Listed below are the mean nearest-neighbour distance and effective electron mass of 13 crystals that contain germanium. The values were calculated with CP2K 2026.2 at the LDA level. Mean atomic masses were obtained from the formulae rather than from the calculations.

| crystal | structure | mean atomic mass (u) | mean nearest-neighbour distance (Å) | electron mass (mₑ) |
|---|---|---|---|---|
| Mg2Ge2As3P | C2 | 56 | 2.406 | 0.091 |
| Zn2SiGeAs4 | Pc | 66 | 2.370 | 0.253 |
| Si5GeSn3C9 | P31m | 38 | 1.906 | 0.290 |
| GePbAsP | R3m | 96 | 2.405 | 0.309 |
| Si2GeSn3N8 | Cm | 43 | 1.902 | 0.321 |
| ZrGe3O8 | C2/m | 36 | 1.891 | 0.328 |
| MgGeO3 | Pnma | 29 | 1.906 | 0.377 |
| ZrGePb2N4 | Cm | 79 | 1.979 | 0.474 |
| Ge2CO6 | C2 | 28 | 1.530 | 0.519 |
| Si3Ge3N8 | C2 | 30 | 1.749 | 0.537 |
| Sc2Ge2O5 | P-3m1 | 35 | 2.164 | 0.573 |
| ZrTi2GeO8 | P2 | 32 | 1.902 | 0.908 |
| Ti3GeO8 | R3m | 29 | 1.755 | 1.203 |

The effective electron masses range from 0.091 mₑ for Mg2Ge2As3P to 1.203 mₑ for Ti3GeO8. A larger effective electron mass is generally accompanied by a lower mean atomic mass, although the trend is not strict. This tendency is not followed by ZrGePb2N4 and Si5GeSn3C9. Although the effective electron mass of ZrGePb2N4 is larger (0.474 mₑ against 0.290 mₑ), its mean atomic mass of 79 u is higher than the 38 u of Si5GeSn3C9.